## Calculated values of density and minimum optical phonon frequency across crystals of space group Pmm2

Using LAMMPS at the Stillinger-Weber level, we calculated the density and minimum optical phonon frequency of 10 crystals of space group Pmm2. The results are tabulated below. The mean atomic mass column is taken from the formula rather than from the calculations.

| crystal | mean atomic mass (u) | density (g/cm³) | min. optical phonon at Γ (cm⁻¹) |
|---|---|---|---|
| Cd2Hg2SeS3 | 100.14 | 6.47 | 56.9 |
| Cd3HgTe3S | 119.08 | 6.30 | 54.0 |
| Zn2Cd2TeSe3 | 90.01 | 5.63 | 65.2 |
| Cd4SeS3 | 78.10 | 5.08 | 86.2 |
| Zn3HgTe2Se2 | 101.23 | 6.28 | 51.7 |
| Hg4TeSe3 | 145.86 | 8.22 | 41.9 |
| Cd6Te2SeS3 | 92.07 | 5.44 | 42.8 |
| ZnCdHg2Te4 | 136.17 | 6.99 | 41.1 |
| ZnCdSeS | 72.21 | 5.05 | 126.2 |
| Zn4SeS3 | 54.58 | 4.38 | 82.9 |

The highest minimum optical phonon frequency in the table belongs to ZnCdSeS, at 126.2 cm⁻¹, and the lowest to ZnCdHg2Te4, at 41.1 cm⁻¹. On the whole, the minimum optical phonon frequency tends to fall as the mean atomic mass rises. The tendency does not hold for Cd3HgTe3S and Cd6Te2SeS3. The mean atomic mass is 119.08 u for Cd3HgTe3S and 92.07 u for Cd6Te2SeS3, while the minimum optical phonon frequency is 54.0 cm⁻¹ and 42.8 cm⁻¹ respectively, so the minimum optical phonon frequency of Cd3HgTe3S is higher. For the 6 entries that contain tellurium, the mean minimum optical phonon frequency comes to 49.5 cm⁻¹. For all other entries it is 88.0 cm⁻¹.